## Point defects in crystals that contain tungsten, maximum shift of a host atom and defect formation energy

For 16 point defects in crystals that contain tungsten I calculated the maximum shift of a host atom and defect formation energy with PBEsol, using the unnamed plane-wave code. The results are in the table below.

```
crystal	crystal structure	defect	max. shift of a host atom (Å)	defect formation energy (eV)
WMoB	P3m1	W-on-Mo antisite, cell of 27 atoms	0.003	0.033
TiTaW	Imma	W-on-Ta antisite, cell of 36 atoms	0.016	0.432
V3Al2WC2	P3m1	W-on-Al antisite (next to 6 Al and 6 V), cell of 32 atoms	0.023	1.567
Ta8W	I4/mmm	W-on-Ta antisite (14-fold site), cell of 27 atoms	0.037	-0.094
W3Mo2	I4/mmm	H interstitial, cell of 26 atoms	0.069	0.553
Ta2NbAl12W	Pmmm	Al vacancy (site 2 of 6), cell of 31 atoms	0.075	1.616
HfWTe3S	–	Te-on-S antisite, sheet, cell of 36 atoms	0.082	1.381
TaWC	P3m1	W vacancy, cell of 26 atoms	0.089	3.515
TiIr2WO8	Immm	O vacancy (next to 2 Ir and 1 Ti), cell of 23 atoms	0.098	3.747
WMo2Si6	C222	Mo vacancy, cell of 35 atoms	0.113	3.075
TiWSiGe	Pmm2	Ge vacancy (next to 2 Ge, 4 Si, 4 Ti and 2 W), cell of 31 atoms	0.136	2.353
TiWC2	P-6m2	Ti interstitial, cell of 33 atoms	0.144	2.330
Ta2W2Si7Ge	Cm	N interstitial, cell of 37 atoms	0.147	1.664
W5Ge3	P6_3/mcm	W-on-Ge antisite, cell of 32 atoms	0.177	0.088
YWO4	Cmmm	O vacancy (3-fold site), cell of 23 atoms	0.359	5.852
Rb2WCl6	Fm-3m	W interstitial, cell of 37 atoms	1.081	3.938
```

Of all entries, the W interstitial in Rb2WCl6 has the largest maximum shift of a host atom, at 1.081 Å, and the W-on-Mo antisite in WMoB has the smallest, at 0.003 Å. Sorting by defect formation energy puts the crystals roughly, but not exactly, in order of rising maximum shift of a host atom. The W vacancy in TaWC does not fit the trend. Compared with the W-on-Ge antisite in W5Ge3, its defect formation energy is higher (3.515 eV against 0.088 eV), while its maximum shift of a host atom is smaller (0.089 Å against 0.177 Å). A further case is the O vacancy in TiIr2WO8 compared with the N interstitial in Ta2W2Si7Ge. Its defect formation energy is higher (3.747 eV versus 1.664 eV), and still the maximum shift of a host atom comes out smaller for the O vacancy in TiIr2WO8, at 0.098 Å against 0.147 Å for the N interstitial in Ta2W2Si7Ge.

For the defects, I used the neutral state and the pure elements as the source and sink of atoms.